For 10 films with (11-20) faces, we calculated the electron affinity and band gap with revPBE, using GPAW. The results are collected in the table below. The geometries were taken from a preceding relaxation with PBEsol.

| crystal | crystal structure | film | electron affinity (eV) | band gap (eV) |
|---|---|---|---|---|
| Zn4SeS3(11-20) | P3m1 | 5.7 Å | 3.248 | 2.7 |
| ZnHgSe2(11-20) | P3m1 | 8.3 Å | 4.128 | 1.4 |
| AlGaSbP(11-20) | R3m | 4.1 Å | 3.610 | 1.7 |
| VInC2(11-20) | R3m | 6.8 Å | 3.657 | 0.2 |
| In3Sb2As(11-20) | P3m1 | 6.8 Å | 4.162 | 0.3 |
| Ga2AsP(11-20) | P3m1 | 7.8 Å | 3.553 | 1.7 |
| BN(11-20) | wurtzite | 5.1 Å | 2.465 | 4.0 |
| MgZn2CdS4(11-20) | P3m1 | 3.9 Å | 3.063 | 3.2 |
| In3SbP2(11-20) | P3m1 | 8.6 Å | 3.574 | 1.2 |
| AlN(11-20) | wurtzite | 6.2 Å | 2.825 | 2.9 |

Crystals with a larger band gap tend to have a smaller electron affinity, although the trend is not strict. Compared with VInC2(11-20), ZnHgSe2(11-20) has a larger band gap (1.4 eV versus 0.2 eV) but an electron affinity that is larger (4.128 eV versus 3.657 eV), contrary to the general tendency. The largest band gap in the table belongs to BN(11-20) (4.0 eV), and the smallest to VInC2(11-20) (0.2 eV).